**Calculated density of states near the Fermi level, distance to the site's neighbours and change in volume per atom of point defects in crystals that contain nitrogen**

For 11 point defects in crystals that contain nitrogen, the density of states near the Fermi level, distance to the site's neighbours and change in volume per atom were calculated with r2SCAN, using the unnamed plane-wave code. The values are collected below.

```
crystal	crystal structure	defect	DOS within 0.4 eV of the Fermi level (states/eV per atom)	mean distance to neighbours (Å)	change in volume (%)
WMo7N8	Pmm2	12.5% P	0.413	2.3444	5.79
ZrHf3Mo2N6	R3	Nb-doped, cell of 48 atoms	0.392	2.2804	-0.28
MoN	P6_3/mmc	Lu-doped, cell of 32 atoms	0.383	2.2840	1.53
Hf2InN	P6_3/mmc	W-doped, cell of 32 atoms	0.348	2.2468	-1.22
HfTi3CN3	R3m	Zr-doped, cell of 32 atoms	0.346	2.2368	0.20
TaWN2	Pmm2	C-doped, cell of 24 atoms	0.344	2.2179	0.34
ZrHf2NbN4	Cmmm	F-doped, cell of 32 atoms	0.326	2.4441	1.19
Zr4HfTiN6	Cm	5.56% Se	0.306	2.4772	3.93
HfN	rock salt	B-doped, cell of 32 atoms	0.283	2.2591	1.19
Hf3InN4	Pm-3m	P-doped, cell of 32 atoms	0.258	2.4496	3.45
NbN	NiAs type	Zn-doped, cell of 36 atoms	0.251	2.2508	-0.22
```

In most cases a crystal whose distance to the site's neighbours is larger than another's also has a change in volume per atom that is larger. Nb-doped ZrHf3Mo2N6 and C-doped TaWN2 go the other way. Although the distance to the site's neighbours of Nb-doped ZrHf3Mo2N6 is larger (2.2804 Å versus 2.2179 Å), its change in volume per atom of −0.28 % is smaller than the 0.34 % found for C-doped TaWN2. The largest change in volume per atom in the set belongs to WMo7N8 with 12.5% P at 5.79 %, the smallest to W-doped Hf2InN at −1.22 %.